Below are the mean nearest-neighbour distance, ionisation energy, surface energy and band gap of 11 films with (001) faces. All values come from r2SCAN calculations run in VASP 6.6.1.

| crystal | crystal structure | film | mean nearest-neighbour distance (Å) | ionisation energy (eV) | surface energy (J/m²) | band gap (eV) |
|---|---|---|---|---|---|---|
| CsI3(001) | Pnma | 15.7 Å | 3.154 | 6.2 | 0.1 | 2.2 |
| TlCl(001) | rock salt | 9.5 Å | 3.138 | 5.7 | 0.1 | 3.1 |
| SrS(001) | rock salt | 9.0 Å | 2.994 | 4.7 | 0.5 | 3.0 |
| MgS(001) | rock salt | 7.8 Å | 2.547 | 5.8 | 0.5 | 3.4 |
| YN(001) | rock salt | 12.1 Å | 2.374 | 3.3 | 1.1 | 0.6 |
| CdO(001) | rock salt | 11.8 Å | 2.358 | 5.0 | 0.8 | 0.2 |
| Sc2AlN3(001) | C2/m | 11.8 Å | 2.073 | 3.7 | 2.2 | 1.2 |
| PbO2(001) | rutile | 5.1 Å | 2.044 | 6.6 | 1.4 | 0.5 |
| HfO2(001) | P4_2/mnm | 4.8 Å | 1.985 | 5.0 | 2.6 | 3.1 |
| CaMoO4(001) | I4_1/a | 11.3 Å | 1.879 | 7.7 | 0.6 | 3.7 |
| SiO2(001) | rutile | 9.4 Å | 1.713 | 7.0 | 3.0 | 3.3 |

There is a tendency for a larger mean nearest-neighbour distance to come with a lower surface energy, with some exceptions. For Sc2AlN3(001) against CaMoO4(001) it works the other way: the larger mean nearest-neighbour distance belongs to Sc2AlN3(001) (2.073 Å against 1.879 Å), but the surface energy of Sc2AlN3(001) is higher (2.2 J/m² against 0.6 J/m²). If we take only the 5 crystals that contain oxygen, the mean surface energy is 1.7 J/m². For the rest it is 0.8 J/m².